**Summary of computed band gap and elastic constant C44 for crystals with the rock-salt structure that contain nitrogen**

Listed below are the band gap and elastic constant C44 of 8 crystals with the rock-salt structure that contain nitrogen, each computed at the PBE level with VASP.

\begin{tabular}{lrr}
\hline
crystal & band gap (eV) & C44 (GPa) \\
\hline
TbN & 0.000 & 110.9 \\
PrN & 0.000 & 66.9 \\
GaN & 0.375 & 203.7 \\
ScN & 0.000 & 165.5 \\
YN & 0.207 & 124.0 \\
AlN & 4.423 & 304.8 \\
LaN & 0.000 & 71.5 \\
LuN & 0.239 & 146.8 \\
\hline
\end{tabular}

The band gap tended to be larger where the elastic constant C44 was higher, with some exceptions. For ScN and YN, the relation was reversed: ScN had the higher elastic constant C44 (165.5 GPa, compared with 124.0 GPa), yet its band gap (0.000 eV) was smaller than that of YN (0.207 eV). As is usual for PBE, the calculated band gaps were expected to be smaller than measured ones.